# Calculated maximum atomic spin moments for crystals of space group P-6m2 that contain tin

This table holds maximum atomic spin moments for 7 crystals of space group P-6m2 that contain tin. The values come from r2SCAN calculations in the unnamed plane-wave code. The structures were relaxed beforehand with PBEsol. The mean atomic mass is not a calculated result but follows from the formula.

| crystal | mean atomic mass (u) | max. spin moment of an atom (μB) |
|---|---|---|
| In2CuSnO6 | 51 | 0.75 |
| Fe2SiSn | 65 | 2.03 |
| Mn6GaSn | 65 | 2.48 |
| GaFe6Sn | 65 | 2.59 |
| LaCeAl2Sn2 | 95 | 0.99 |
| GaRu6Sn | 99 | 0.75 |
| LaCeCu2Sn2 | 107 | 0.84 |

The mean atomic mass does not follow the maximum atomic spin moment in any clear way here. The maximum atomic spin moment averages 1.94 μB over the 3 crystals that contain gallium and 1.15 μB over all others.

Some of these crystals exist only on paper, and calculations of this kind cannot show whether all of them can be made.